Listed below are the minimum direct gap, electron affinity and ionisation energy of 7 films that contain aluminium, as calculated with optB86b-vdW in VASP. The crystal structures had previously been relaxed with PBE.

| crystal | crystal structure | film | minimum direct gap (eV) | electron affinity (eV) | ionisation energy (eV) |
|---|---|---|---|---|---|
| Al2O3(0001) | R-3c | 8.8 Å | 4.6 | 2.2 | 6.8 |
| AlBN2(11-20) | P3m1 | 8.6 Å | 2.6 | 2.7 | 5.3 |
| Al2InAs3(11-20) | P3m1 | 8.3 Å | 1.3 | 4.1 | 5.4 |
| MgAlInO4(11-20) | R3m | 8.3 Å | 1.8 | 4.2 | 5.9 |
| ScAlAs2(11-20) | R-3m | 7.6 Å | 0.3 | 4.3 | 4.5 |
| Al2InN3(11-20) | P3m1 | 9.8 Å | 1.1 | 4.3 | 5.4 |
| NbAlO4(010) | Cmmm | 6.6 Å | 2.9 | 4.4 | 7.2 |

Values of the minimum direct gap range from 0.3 eV for ScAlAs2(11-20) to 4.6 eV for Al2O3(0001). In most cases, the ionisation energy is higher where the minimum direct gap is larger.

The tendency does not hold for AlBN2(11-20) and Al2InAs3(11-20). With a minimum direct gap of 2.6 eV, AlBN2(11-20) exceeds Al2InAs3(11-20) (1.3 eV), but its ionisation energy, 5.3 eV, is lower than that of Al2InAs3(11-20), 5.4 eV. A mean minimum direct gap of 3.1 eV is obtained for the 3 crystals that contain oxygen, and one of 1.3 eV for the rest.